Results for iodine-doped crystals that contain tellurium: change in volume per atom, substitution energy and distance to the site's neighbours

The following table contains 8 iodine-doped crystals that contain tellurium. For each, the change in volume per atom, substitution energy and distance to the site's neighbours were computed with PET-OMAD-S in UPET 0.3.1.

| crystal | crystal structure | defect | change in volume (%) | substitution energy (eV) | mean distance to neighbours (Å) |
|---|---|---|---|---|---|
| PdTe | NiAs type | I-doped, cell of 32 atoms | 0.47 | 0.461 | 2.862 |
| Zn4Cd2Te3S3 | Cm | I-doped, cell of 36 atoms | 0.56 | 0.053 | 2.825 |
| RhTe2 | Pa-3 | I-doped, cell of 24 atoms | 0.60 | 0.561 | 2.852 |
| Hg2TeS | R3m | I-doped, cell of 28 atoms | 0.64 | −0.585 | 3.039 |
| TeS3 | Im-3m | I-doped, cell of 32 atoms | 0.80 | 0.670 | 2.832 |
| SnTe | rock salt | I-doped, cell of 32 atoms | 1.10 | −0.051 | 3.259 |
| Bi2Sb2Te3Se3 | C2/m | I-doped, cell of 30 atoms | 2.29 | −0.018 | 3.186 |
| Hg4Te3S | I-42m | I-doped, cell of 32 atoms | 3.05 | −0.385 | 3.079 |

There is a general tendency for the change in volume per atom to be larger in crystals with a larger distance to the site's neighbours. Not every pair follows the trend, however. I-doped PdTe has a larger distance to the site's neighbours than I-doped TeS3, with 2.862 Å compared with 2.832 Å, but its change in volume per atom of 0.47 % is smaller than the 0.80 % of I-doped TeS3. Of the crystals in the table, I-doped Hg4Te3S has the largest change in volume per atom at 3.05 %, and I-doped PdTe the smallest at 0.47 %.